# Table of Young's modulus, volume per atom and minimum optical phonon frequency for crystals that contain silver

The Young's modulus, volume per atom and minimum optical phonon frequency given here for 15 crystals that contain silver are calculated values, obtained with PET-MAD-S 1.6 in UPET 0.3.1.

| crystal | Young's modulus (GPa) | volume per atom (Å³) | min. optical phonon at Γ (cm⁻¹) |
|---|---|---|---|
| CuAgCl2 (P4/mmm) | 16 | 19.1 | -105.86 |
| Ag4SbAs (P4mm) | 22 | 19.7 | 37.35 |
| Ba2Ag2SeC (P-6m2) | 28 | 25.6 | 26.40 |
| Na3Ag2Cl5 (R-3m) | 33 | 21.9 | 37.89 |
| AgInTe2 (P-4m2) | 34 | 34.0 | 32.27 |
| InCuAgSn (Pm) | 34 | 20.2 | 44.88 |
| Ca4Li2CdAg (R-3m) | 41 | 27.6 | 61.26 |
| CuAg5Bi2 (Pmm2) | 45 | 19.9 | 28.34 |
| CuAg5Sn2 (Pm) | 59 | 18.1 | 61.06 |
| Ag3Pd3Sn2 (Pmm2) | 75 | 17.3 | 62.11 |
| Ag2PdSn (Pmn2_1) | 76 | 17.7 | 58.69 |
| AlCu2Ag (P3m1) | 78 | 13.6 | 42.33 |
| Y2Zn8InAg (Pmmm) | 105 | 17.8 | 55.20 |
| AgWO3 (cubic perovskite) | 235 | 11.8 | 95.30 |
| AgW3 (P2/m) | 266 | 16.2 | 73.81 |

A general tendency is observed for the Young's modulus to fall as the volume per atom rises. The tendency is not followed by Ca4Li2CdAg and CuAgCl2. Although the volume per atom of Ca4Li2CdAg is larger (27.6 Å³ against 19.1 Å³), its Young's modulus is higher than that of CuAgCl2 (41 GPa against 16 GPa). The 3 crystals that contain indium have a mean volume per atom of 24.0 Å³, against 19.0 Å³ for the remaining ones.

By convention, imaginary phonon frequencies are given as negative numbers in the table. A structure with such frequencies is not stable in the form considered.